**Table of calculated volume per atom and density for crystals of three elements**

Listed below are the volume per atom and density of 18 crystals of three elements, as calculated with LDA+SOC using the unnamed code.

| crystal | structure | volume per atom (Å³) | density (g/cm³) |
|---|---|---|---|
| Zn3Ni3Ge2 | Pmm2 | 12.1 | 8.8 |
| AlCu5Hg2 | Fmmm | 13.3 | 11.6 |
| BaSr3O4 | Pm-3m | 17.3 | 5.6 |
| VRuSb | half-Heusler | 17.4 | 8.7 |
| MoSeS | P6_3mc | 18.1 | 6.3 |
| WSeS | P6_3mc | 18.2 | 8.9 |
| TaRuSb | half-Heusler | 18.8 | 11.9 |
| NbRuSb | half-Heusler | 18.8 | 9.3 |
| WMoSe4 | P-6m2 | 19.5 | 8.5 |
| Al2AsP | P3m1 | 21.1 | 3.1 |
| HfSeS | P6_3mc | 21.8 | 7.3 |
| SnSeS | P6_3mc | 22.0 | 5.8 |
| ZrSeS | P6_3mc | 22.1 | 5.1 |
| Al2SeS | P-6m2 | 22.4 | 3.1 |
| Si2GeSn | P3m1 | 23.5 | 4.4 |
| Al4SbAs3 | P-43m | 23.8 | 4.0 |
| Al2TeSe | P-6m2 | 26.8 | 4.0 |
| NaInI4 | P3m1 | 33.0 | 5.4 |

With 33.0 Å³, NaInI4 has the largest volume per atom of all crystals in the table, whereas the volume per atom of Zn3Ni3Ge2 is smallest, at 12.1 Å³. Where the density is higher, the volume per atom is mostly smaller.

This trend is not followed by NaInI4 and Al2AsP. For NaInI4, the density is 5.4 g/cm³ and the volume per atom is 33.0 Å³, while for Al2AsP they are 3.1 g/cm³ and 21.1 Å³. Thus the density of NaInI4 is higher, but its volume per atom is larger. The larger volume per atom of NaInI4 is outweighed by the greater mean mass of its atoms, 107.57 u compared with 39.96 u for Al2AsP, so that NaInI4 is the denser of the two. An additional case in which the trend is not obeyed is given by TaRuSb and BaSr3O4. Of the two, the higher density is found for TaRuSb, at 11.9 g/cm³ versus 5.6 g/cm³, while the volume per atom of TaRuSb is larger, at 18.8 Å³ versus 17.3 Å³. The higher density of TaRuSb compared with BaSr3O4, despite its larger volume per atom, is explained by the higher mean atomic mass of TaRuSb, 134.59 u against 58.02 u.